## Table: mean nearest-neighbour distance, band gap and electron affinity of films that contain fluorine

We ran PBE calculations in the unnamed plane-wave code for 15 films that contain fluorine. The table gives the resulting mean nearest-neighbour distance, band gap and electron affinity for each of them.

```
crystal         crystal structure                     film  mean nearest-neighbour distance (Å)  band gap (eV)  electron affinity (eV)
Cs5Cl3F2(110)                   –   14 Å, F at the surface                               3.3083           3.53                    0.77
SrClF(100)                 P4/nmm                    8.3 Å                               2.6029           5.11                    1.52
CaIF(11-20)              P6_3/mmc                    5.5 Å                               2.4953           3.86                    2.05
Cd3Cl2F4(111)                   –  10 Å, Cl at the surface                               2.4312           2.88                    5.29
CaClF(11-20)             P6_3/mmc                    3.9 Å                               2.3869           5.42                    2.64
Cs2YAgF6(110)               Fm-3m                   10.0 Å                               2.3782           2.64                    3.28
CdF2(111)                       –   10 Å, F at the surface                               2.3738           3.12                    5.16
CsKY2F8(11-20)                  –   8 Å, Cs at the surface                               2.2851           6.36                    1.00
RbKY2F8(11-20)                  –   8 Å, Rb at the surface                               2.2749           6.38                    1.14
KYF4(11-20)                     –    8 Å, K at the surface                               2.2628           6.40                    1.23
SnF2(001)                P4_12_12                   19.3 Å                               2.1064           3.36                    2.59
K2MgMnF6(110)                C2/m                    6.2 Å                               2.0813           2.15                    1.69
NaFeF3(110)                  Cmcm                   12.1 Å                               2.0730           0.29                    3.68
Li2ClF(11-20)                P3m1                    7.1 Å                               1.9412           5.61                    1.67
KCaCO3F(11-20)              P-6m2                    5.2 Å                               1.7944           3.84                    1.73
```

Crystals with a larger electron affinity mostly have a smaller band gap. An exception: Li2ClF(11-20) has an electron affinity of 1.67 eV and Cs5Cl3F2(110) one of 0.77 eV, so the electron affinity of Li2ClF(11-20) is larger. Even so, the band gap of Li2ClF(11-20) (5.61 eV) is larger than that of Cs5Cl3F2(110) (3.53 eV). The electron affinity is almost equal for K2MgMnF6(110) (1.69 eV) and Li2ClF(11-20) (1.67 eV). Their band gap differs clearly, with 2.15 eV against 5.61 eV.